For 11 crystals that contain scandium we calculated the formation energy and band gap with HSE06, using VASP 6.6.1. The results are collected in the table below.

<table>
<tr><th>crystal</th><th>structure</th><th>formation energy (eV/atom)</th><th>band gap (eV)</th></tr>
<tr><td>ScTaO4</td><td>P2/c</td><td>-3.38</td><td>5.8</td></tr>
<tr><td>Sc6TeO12</td><td>R-3</td><td>-3.26</td><td>5.5</td></tr>
<tr><td>ScZrTaO6</td><td>P4_2nm</td><td>-3.44</td><td>4.9</td></tr>
<tr><td>ScTaPb2O6</td><td>P2_1/c</td><td>-2.45</td><td>3.6</td></tr>
<tr><td>LaScAu2O4</td><td>C2/m</td><td>-2.28</td><td>3.3</td></tr>
<tr><td>Sc2AlInN4</td><td>P2/m</td><td>-1.23</td><td>2.6</td></tr>
<tr><td>ScInN2</td><td>P3m1</td><td>-0.91</td><td>1.8</td></tr>
<tr><td>Y3Sc2InN6</td><td>C2/m</td><td>-1.56</td><td>1.7</td></tr>
<tr><td>Sc2TeS2</td><td>Immm</td><td>-1.89</td><td>1.6</td></tr>
<tr><td>ScInS2</td><td>P6_3/mmc</td><td>-1.45</td><td>0.9</td></tr>
<tr><td>ScAlGa4In2As8</td><td>Pm</td><td>-0.50</td><td>0.9</td></tr>
</table>

Of the crystals listed, ScAlGa4In2As8 has the highest formation energy (-0.50 eV/atom) and ScZrTaO6 has the lowest formation energy (-3.44 eV/atom). The table shows an inverse tendency between formation energy and band gap. A higher formation energy mostly comes with a smaller band gap. A counterexample: Sc2AlInN4 (formation energy -1.23 eV/atom, band gap 2.6 eV) and Sc2TeS2 (formation energy -1.89 eV/atom, band gap 1.6 eV). The formation energy of Sc2AlInN4 is higher, yet its band gap is larger. Averaged over the 5 crystals that contain oxygen, the formation energy is -2.96 eV/atom, compared with -1.26 eV/atom for the remaining crystals.